We calculated the density of states near the Fermi level, outward shift of the neighbours, defect formation energy and maximum shift of a host atom for 9 point defects in crystals that contain copper and collected the results in the table below. The method was PBE, and the program was VASP.

```json
[
  {"crystal": "Al7Cu", "crystal structure": "Cmmm", "defect": "Cu-on-Al antisite (next to 12 Al), cell of 32 atoms", "DOS within 0.4 eV of the Fermi level (states/eV per atom)": 0.4, "mean outward shift of neighbours (Å)": -0.041, "defect formation energy (eV)": -0.08, "max. shift of a host atom (Å)": 0.06},
  {"crystal": "La2CuAgSb4", "crystal structure": "P-4m2", "defect": "Cu vacancy, cell of 31 atoms", "DOS within 0.4 eV of the Fermi level (states/eV per atom)": 0.3, "mean outward shift of neighbours (Å)": -0.009, "defect formation energy (eV)": 0.55, "max. shift of a host atom (Å)": 0.04},
  {"crystal": "Cu2NF", "crystal structure": "P-4m2", "defect": "N vacancy, cell of 31 atoms", "DOS within 0.4 eV of the Fermi level (states/eV per atom)": 0.4, "mean outward shift of neighbours (Å)": -0.208, "defect formation energy (eV)": -1.56, "max. shift of a host atom (Å)": 0.55},
  {"crystal": "Mg3Cu3As4", "crystal structure": "P-43m", "defect": "Mg vacancy, cell of 39 atoms", "DOS within 0.4 eV of the Fermi level (states/eV per atom)": 0.4, "mean outward shift of neighbours (Å)": -0.170, "defect formation energy (eV)": 1.13, "max. shift of a host atom (Å)": 1.10},
  {"crystal": "Cu3Au", "crystal structure": "Cu3Au type", "defect": "Au vacancy, cell of 31 atoms", "DOS within 0.4 eV of the Fermi level (states/eV per atom)": 0.3, "mean outward shift of neighbours (Å)": -0.070, "defect formation energy (eV)": 1.27, "max. shift of a host atom (Å)": 0.07},
  {"crystal": "InCuAu2", "crystal structure": "P4/mmm", "defect": "In vacancy, +1% biaxial strain in the (001) plane, cell of 31 atoms", "DOS within 0.4 eV of the Fermi level (states/eV per atom)": 0.3, "mean outward shift of neighbours (Å)": -0.102, "defect formation energy (eV)": 0.64, "max. shift of a host atom (Å)": 0.19},
  {"crystal": "Al5CuWMo", "crystal structure": "Cmmm", "defect": "Mo-on-W antisite, +1.5% biaxial strain in the (110) plane, cell of 32 atoms", "DOS within 0.4 eV of the Fermi level (states/eV per atom)": 0.2, "mean outward shift of neighbours (Å)": 0.002, "defect formation energy (eV)": -0.50, "max. shift of a host atom (Å)": 0.01},
  {"crystal": "Al4CuPtIr2", "crystal structure": "Pm", "defect": "Cu vacancy, cell of 31 atoms", "DOS within 0.4 eV of the Fermi level (states/eV per atom)": 0.5, "mean outward shift of neighbours (Å)": -0.016, "defect formation energy (eV)": 0.71, "max. shift of a host atom (Å)": 0.08},
  {"crystal": "Al3CuPt", "crystal structure": "P3m1", "defect": "Cu vacancy, cell of 29 atoms", "DOS within 0.4 eV of the Fermi level (states/eV per atom)": 0.2, "mean outward shift of neighbours (Å)": -0.044, "defect formation energy (eV)": 0.82, "max. shift of a host atom (Å)": 0.11}
]
```

As a rule, a larger outward shift of the neighbours went along with a smaller maximum shift of a host atom in this table. The rule was a tendency, and it had exceptions. The trend did not hold for every pair. The Mg vacancy in Mg3Cu3As4 had the larger outward shift of the neighbours (-0.170 Å against -0.208 Å), yet its maximum shift of a host atom (1.10 Å) was larger than that of the N vacancy in Cu2NF (0.55 Å). The largest maximum shift of a host atom in the table belonged to the Mg vacancy in Mg3Cu3As4, with 1.10 Å, and the smallest to the Mo-on-W antisite in Al5CuWMo, with 0.01 Å. Averaged over the 4 crystals that contain aluminium, the maximum shift of a host atom was 0.07 Å. Averaged over the others, it was 0.39 Å. We kept every defect neutral, and we calculated the defect energies for atoms exchanged with the pure elements.